**Table of Young's modulus and elastic constant C12 for crystals of three elements**

What follows are calculated Young's modulus and elastic constant C12 for 16 crystals of three elements. I did the calculations in UPET 0.3.1 at the PET-OMat-S level.

```
crystal   structure  Young's modulus (GPa)  C12 (GPa)
Ta3MoC4       Pm-3m                 457.85      159.4
Nb3CN2       I4/mmm                 359.23      283.8
Nb4GeC3    P6_3/mmc                 342.37      129.5
Hf4NbN5      I4/mmm                 331.68      228.5
TaNbCo6      P4/mmm                 290.37      164.8
Co9Ni2Pt     P4/mmm                 242.00      116.0
NiCuRu         P3m1                 238.94      138.3
Fe2Ni9Pt      P-3m1                 232.86      121.2
TaSi2C3       I-4m2                 200.75       63.6
Sc5C3N       P6_3mc                 112.89      112.0
In2CS          P3m1                  84.79       46.5
Co2NiTe4     spinel                  83.22       61.2
LiNbO3          R-3                  82.90       92.9
ThBiTe       P4/nmm                  72.20       68.2
SnPbSe2      P4/mmm                  58.28       50.9
BaZn2Ni         R3m                  42.45       44.8
```

I see a general trend: a higher elastic constant C12 usually comes with a higher Young's modulus. One case that goes against this is ThBiTe and In2CS: ThBiTe has the higher elastic constant C12 of the two (68.2 GPa against 46.5 GPa), yet its Young's modulus of 72.20 GPa is lower than the 84.79 GPa of In2CS. Split by whether they contain nitrogen, the crystals give mean elastic constants C12 of 208.1 GPa (those 3) and 96.7 GPa (the rest). Nb3CN2 comes out on top in elastic constant C12 at 283.8 GPa, while BaZn2Ni sits at the bottom with 44.8 GPa.